# Crystals that contain nitrogen: maximum atomic spin moments

Here we give the maximum atomic spin moments of 9 crystals that contain nitrogen. The values come from HSE03 calculations in the unnamed plane-wave code. Before these calculations, all structures had been relaxed with PBEsol. The mean atomic mass needs no calculation. The formula fixes it.

<table>
<tr><th>crystal</th><th>structure</th><th>mean atomic mass (u)</th><th>max. spin moment of an atom (μB)</th></tr>
<tr><td>Mn3AgN</td><td>P-4m2</td><td>57</td><td>3.35</td></tr>
<tr><td>VSiN2F2</td><td>Pm</td><td>24</td><td>0.74</td></tr>
<tr><td>VGeN2F2</td><td>Pm</td><td>32</td><td>0.85</td></tr>
<tr><td>Cr3AgN</td><td>P-4m2</td><td>56</td><td>2.72</td></tr>
<tr><td>VSnN2F2</td><td>Pm</td><td>39</td><td>0.79</td></tr>
<tr><td>Nb4CrN5</td><td>I4/mmm</td><td>49</td><td>2.53</td></tr>
<tr><td>TaCrN2</td><td>Cm</td><td>65</td><td>2.69</td></tr>
<tr><td>NaCr3N</td><td>P-4m2</td><td>39</td><td>2.93</td></tr>
<tr><td>HfVN2F2</td><td>Pm</td><td>49</td><td>0.92</td></tr>
</table>

Of all crystals here, Mn3AgN has the largest maximum atomic spin moment. Its value is 3.35 μB. The smallest maximum atomic spin moment belongs to VSiN2F2, with 0.74 μB. The maximum atomic spin moment and the mean atomic mass tend to rise together. A larger maximum atomic spin moment usually comes with a higher mean atomic mass. Nb4CrN5 and NaCr3N are a counterexample. With 2.93 μB against 2.53 μB, NaCr3N has the larger maximum atomic spin moment. But its mean atomic mass is lower: 39 u, against 49 u for Nb4CrN5. In the series VSiN2F2 0.74 μB, VGeN2F2 0.85 μB, VSnN2F2 0.79 μB, one element moves down its group. The maximum atomic spin moment does not change in one direction.